Listed here are 8 films with (001) faces that contain sulfur with their surface energy and mean nearest-neighbour distance, calculated with SevenNet-0 in SevenNet 0.13.0.

<table>
<tr><th>crystal</th><th>crystal structure</th><th>film</th><th>surface energy (J/m²)</th><th>mean nearest-neighbour distance (Å)</th></tr>
<tr><td>PtS2(001)</td><td>Pnnm</td><td>5.5 Å</td><td>0.25</td><td>2.223</td></tr>
<tr><td>ReTeS(001)</td><td>F-43m</td><td>10.2 Å</td><td>0.25</td><td>2.471</td></tr>
<tr><td>Li2SO4(001)</td><td>P2_1/c</td><td>7.9 Å</td><td>0.25</td><td>1.611</td></tr>
<tr><td>SnS2(001)</td><td>Fd-3m</td><td>7.9 Å</td><td>0.26</td><td>2.539</td></tr>
<tr><td>GaMo4S8(001)</td><td>F-43m</td><td>9.7 Å</td><td>0.34</td><td>2.341</td></tr>
<tr><td>RuS2(001)</td><td>Pa-3</td><td>5.6 Å</td><td>0.53</td><td>2.221</td></tr>
<tr><td>BaZrS3(001)</td><td>Pnma</td><td>3.5 Å</td><td>0.64</td><td>2.579</td></tr>
<tr><td>HfSO(001)</td><td>P2_13</td><td>11.3 Å</td><td>1.29</td><td>2.185</td></tr>
</table>

The surface energy and the mean nearest-neighbour distance show no clear relation in this table. The mean nearest-neighbour distance is largest for BaZrS3(001) and smallest for Li2SO4(001).